The table covers 16 crystals that contain arsenic. Its columns give the effective hole mass, effective electron mass and minimum direct gap, as calculated with PBE in CP2K. The calculations used structures relaxed beforehand with PBEsol.

| crystal | structure | hole mass (mₑ) | electron mass (mₑ) | minimum direct gap (eV) |
|---|---|---|---|---|
| Li2TaAsO6 | R-3 | 2.5 | 0.68 | 3.16 |
| Ca4As2O | I4/mmm | 0.3 | 0.25 | 1.43 |
| Ga5AsP4 | R3m | 0.2 | 0.19 | 1.33 |
| Si2As2O | Cmc2_1 | 0.6 | 0.38 | 1.29 |
| Ba2Ca3As2O2 | I4/mmm | 0.9 | 0.51 | 1.15 |
| Ga5As2P3 | R3m | 0.2 | 0.09 | 1.04 |
| AlGa7As5P3 | Cm | 0.2 | 0.08 | 0.94 |
| Al4In3As4P3 | R3m | 0.2 | 0.09 | 0.86 |
| Ba4As2O | I4/mmm | 0.3 | 0.19 | 0.67 |
| Ba3AlAs3 | Cmce | 0.7 | 0.62 | 0.65 |
| AlGa4As5 | R3m | 0.1 | 0.04 | 0.63 |
| AlGaInAs3 | Cm | 0.1 | 0.04 | 0.55 |
| Al2In3As5 | Imm2 | 0.1 | 0.04 | 0.46 |
| GaIn4AsP4 | Cm | 0.1 | 0.04 | 0.45 |
| Al5Sb4As | R3m | 0.2 | 0.12 | 0.43 |
| In3AsP2 | Cc | 0.1 | 0.03 | 0.31 |

Li2TaAsO6 has the largest minimum direct gap in the table (3.16 eV). The smallest belongs to In3AsP2 (0.31 eV). The effective electron mass and the minimum direct gap tend to rise together. A larger effective electron mass usually goes with a larger minimum direct gap. Ba3AlAs3 goes against this tendency when set beside Ga5AsP4. Its effective electron mass is larger (0.62 mₑ against 0.19 mₑ). Its minimum direct gap is smaller (0.65 eV against 1.33 eV). Al5Sb4As and AlGa4As5 likewise depart from the pattern. Although Al5Sb4As has a larger effective electron mass (0.12 mₑ versus 0.04 mₑ), its minimum direct gap is smaller (0.43 eV versus 0.63 eV). The 5 crystals that contain oxygen have a mean minimum direct gap of 1.54 eV. The others have a mean of 0.70 eV.

Not every crystal listed here is known to be possible to make. Calculations of this kind cannot decide this, and some of the crystals exist only on paper.